Elastic constant C12 and mean nearest-neighbour distance for crystals with the half-Heusler structure that contain silicon

The data cover 8 crystals with the half-Heusler structure that contain silicon. Their elastic constant C12 and mean nearest-neighbour distance were computed in VASP at the PBE level.

```
crystal,C12 (GPa),mean nearest-neighbour distance (Å)
IrMoSi,186.64,2.536
NiMoSi,153.26,2.427
VCoSi,129.03,2.346
MnPtSi,127.20,2.515
HfNiSi,97.23,2.504
MnAgSi,90.65,2.602
GaAuSi,76.41,2.641
MnHgSi,72.77,2.709
```

In most cases, the crystal with the higher elastic constant C12 has the smaller mean nearest-neighbour distance. Some pairs break this pattern. Against the trend, the mean nearest-neighbour distance of IrMoSi is larger than that of VCoSi, at 2.536 Å against 2.346 Å. This holds although the elastic constant C12 of IrMoSi is higher, at 186.64 GPa against 129.03 GPa. MnHgSi has the largest mean nearest-neighbour distance, with 2.709 Å. VCoSi has the smallest, with 2.346 Å.